# A table of mean nearest-neighbour distance and density for crystals that contain arsenic

For this table we took 10 crystals that contain arsenic and ran PET-OMAD-S calculations in UPET to get their mean nearest-neighbour distance and density. The mean atomic mass was simply worked out from each formula and was not part of the calculated results.

```
crystal        structure  mean nearest-neighbour distance (Å)  mean atomic mass (u)  density (g/cm³)
Cs4Mg2SbAsI2          Cm                                3.117                103.07              3.9
RbCd4As3            R-3m                                2.774                 94.98              6.0
BaZn2As2          I4/mmm                                2.724                 83.59              6.2
AlIn4As2P3            Cm                                2.499                 72.90              4.8
ScAlGaInAs4           Pm                                2.505                 69.52              4.6
Al4BiAs3           P-4m2                                2.505                 67.71              4.5
Al4Sb2AsP            R3m                                2.492                 57.17              3.8
Al4Ga3InAs2P6         Cm                                2.383                 47.98              3.7
Al3GaAs2P2           P-1                                2.367                 45.31              3.4
B4As3N             P-43m                                1.831                 35.25              5.1
```

Crystals whose mean nearest-neighbour distance was larger usually had a mean atomic mass that was higher as well, with some exceptions. One exception was Al4BiAs3 against AlIn4As2P3. Al4BiAs3 had the larger mean nearest-neighbour distance (2.505 Å against 2.499 Å), yet its mean atomic mass was lower, 67.71 u against 72.90 u.